### Maximum gap near the Fermi level and substitution energy across point defects in crystals that contain tungsten

Here you will find 6 point defects in crystals that contain tungsten, each with its maximum gap near the Fermi level and substitution energy as calculated in GPAW at the PBEsol level.

```
crystal     crystal structure                             defect  max. gap near the Fermi level (eV)  substitution energy (eV)
WSe2                        –  Mo-doped, sheet, cell of 36 atoms                                1.59                      -0.4
WAsBr                       –   P-doped, sheet, cell of 36 atoms                                0.73                      -0.2
Na2WSnO6                  R-3         Nb-doped, cell of 40 atoms                                2.77                       0.3
Nb2W2MoS10                  –  Sb-doped, sheet, cell of 30 atoms                                1.38                       2.4
WMoO6                    P4mm          H-doped, cell of 32 atoms                                0.25                       2.8
WO3                    P4/ncc         Bi-doped, cell of 32 atoms                                0.64                       8.0
```

The substitution energy mostly falls as the maximum gap near the Fermi level rises. Nb-doped Na2WSnO6 does not fit this tendency. Its maximum gap near the Fermi level is larger than that of Mo-doped WSe2 (2.77 eV against 1.59 eV), yet its substitution energy is higher (0.3 eV against -0.4 eV). Nb-doped Na2WSnO6 has the largest maximum gap near the Fermi level in the table, at 2.77 eV, and H-doped WMoO6 the smallest, at 0.25 eV. The defects are neutral, and their energies are for atoms exchanged with the pure elements.